We ran optB86b-vdW calculations in VASP on 8 films that contain indium, and the table shows the resulting ionisation energy, electron affinity and band gap. Before these calculations, all structures were relaxed with PBE.

| crystal | crystal structure | film | ionisation energy (eV) | electron affinity (eV) | band gap (eV) |
|---|---|---|---|---|---|
| In2Ge2O7(110) | C2/m | 5.3 Å | 7.59 | 6.07 | 1.5 |
| Al2InAs3(11-20) | P3m1 | 8.3 Å | 5.35 | 4.15 | 1.2 |
| Al2InN3(11-20) | P3m1 | 9.8 Å | 5.41 | 4.31 | 1.1 |
| In2CdSe4(101) | I-42m | 10.6 Å | 5.88 | 4.93 | 1.0 |
| InP(110) | zinc blende | 16.8 Å | 5.30 | 4.48 | 0.8 |
| GaIn2As3(11-20) | – | 11 Å, As at the surface | 5.01 | 4.42 | 0.6 |
| Ga5In10Sb4As11(11-20) | – | 11 Å, Sb at the surface | 4.82 | 4.29 | 0.5 |
| InN(11-20) | wurtzite | 9.0 Å | 5.54 | 5.19 | 0.4 |

There is a general tendency for the electron affinity to be larger in crystals whose ionisation energy is higher, with some exceptions. One exception to this is Al2InAs3(11-20), which has a higher ionisation energy than GaIn2As3(11-20) (5.35 eV against 5.01 eV), yet its electron affinity of 4.15 eV is smaller than the 4.42 eV of GaIn2As3(11-20). If we separate out the 3 crystals that contain arsenic, their mean electron affinity is 4.29 eV, against 5.00 eV for the remainder of the table.